Band gaps of crystals that contain chlorine

The following 8 crystals that contain chlorine are listed with their band gaps, as calculated in VASP with r2SCAN. Structures: relaxed with PBEsol prior to these calculations. Mean atomic mass is fixed by the formula and is not a calculated quantity.

```
crystal             mean atomic mass (u)  band gap (eV)
K4PCl (P-6m2)                         37           0.72
Rb2LiRhCl6 (P-3m1)                    49           2.04
KNaWCl6 (F-43m)                       51           0.00
YZrHCl (R3m)                          54           0.00
ZrTaCl6 (Fm-3m)                       61           0.00
Ag5BiS4Cl2 (Amm2)                     79           0.17
Ba2AuClO2 (R-3m)                      90           2.59
Ag5I2Cl3 (Immm)                       90           1.32
```

Sorting by band gap gives no clear pattern in mean atomic mass.